Bulk modulus, Young's modulus and mean nearest-neighbour distance for a set of crystals that contain gallium

The table lists the bulk modulus, Young's modulus and mean nearest-neighbour distance of 10 crystals that contain gallium, calculated with PET-MAD-S 1.6 in UPET 0.3.1.

```
crystal                  bulk modulus (GPa)  Young's modulus (GPa)  mean nearest-neighbour distance (Å)
ScGa5N6 (P3m1)                       176.51                    214                                1.960
GaAuAsP (R3m)                         76.47                     70                                2.406
Ga2In2N3F3 (R3)                       94.32                    120                                1.978
Mg3GaAs (Pm-3m)                       37.57                     40                                2.701
AlGa4N5 (I-4)                        193.16                    289                                1.918
La2Al3Ga3Pd2Pt2 (P-3m1)              103.15                    137                                2.705
ScGa6InN8 (P-42m)                    174.39                    224                                1.980
GaIn5Sb6 (P3m1)                       43.95                     54                                2.786
Al3GaF12 (Im-3m)                     129.26                    187                                1.799
AlGa4InN6 (P3m1)                     182.36                    248                                1.946
```

Among the listed crystals, bulk modulus is highest for AlGa4N5 (193.16 GPa) and lowest for Mg3GaAs (37.57 GPa). In most cases the Young's modulus is higher where the bulk modulus is higher. ScGa5N6 deviates from this trend: its bulk modulus (176.51 GPa) exceeds that of ScGa6InN8 (174.39 GPa), yet its Young's modulus (214 GPa) is lower than that of ScGa6InN8 (224 GPa). For the subset of 5 crystals that contain nitrogen, the mean bulk modulus is 164.15 GPa. For the remaining crystals it is 78.08 GPa.